Here we compare 9 crystals of space group P-3m1. For each one the table gives the formation energy, volume per atom and density of states at the Fermi level. The values come from PBEsol calculations in Quantum ESPRESSO.

```json
[
  {"crystal": "Ti4Al2PC", "formation energy (eV/atom)": -0.7131, "volume per atom (Å³)": 14.91, "DOS at the Fermi level (states/eV per atom)": 0.573},
  {"crystal": "V4Al2CO", "formation energy (eV/atom)": -0.8204, "volume per atom (Å³)": 11.44, "DOS at the Fermi level (states/eV per atom)": 0.607},
  {"crystal": "Ti4Al2CN", "formation energy (eV/atom)": -1.0373, "volume per atom (Å³)": 13.24, "DOS at the Fermi level (states/eV per atom)": 0.495},
  {"crystal": "Hf4Al2CO", "formation energy (eV/atom)": -1.0506, "volume per atom (Å³)": 15.74, "DOS at the Fermi level (states/eV per atom)": 0.425},
  {"crystal": "Zr4Al2CO", "formation energy (eV/atom)": -1.1016, "volume per atom (Å³)": 16.39, "DOS at the Fermi level (states/eV per atom)": 0.437},
  {"crystal": "Ca2TiNbSe6", "formation energy (eV/atom)": -1.1588, "volume per atom (Å³)": 23.34, "DOS at the Fermi level (states/eV per atom)": 0.188},
  {"crystal": "Ti4Al2CO", "formation energy (eV/atom)": -1.1643, "volume per atom (Å³)": 13.15, "DOS at the Fermi level (states/eV per atom)": 0.390},
  {"crystal": "Sr2TiNbSe6", "formation energy (eV/atom)": -1.3144, "volume per atom (Å³)": 23.96, "DOS at the Fermi level (states/eV per atom)": 0.163},
  {"crystal": "Ba2TiNbSe6", "formation energy (eV/atom)": -1.4381, "volume per atom (Å³)": 25.04, "DOS at the Fermi level (states/eV per atom)": 0.139}
]
```

The density of states at the Fermi level ranges from 0.139 states/eV per atom for Ba2TiNbSe6 to 0.607 states/eV per atom for V4Al2CO. As a rule, a higher density of states at the Fermi level comes with a higher formation energy. The rule is a tendency, not a law.

An exception is V4Al2CO against Ti4Al2PC: V4Al2CO has the higher density of states at the Fermi level of the two (0.607 states/eV per atom against 0.573 states/eV per atom), yet its formation energy of -0.8204 eV/atom is lower than that of Ti4Al2PC (-0.7131 eV/atom). Follow one element down its group: Ca2TiNbSe6 0.188 states/eV per atom, Sr2TiNbSe6 0.163 states/eV per atom, Ba2TiNbSe6 0.139 states/eV per atom. The density of states at the Fermi level falls at each step.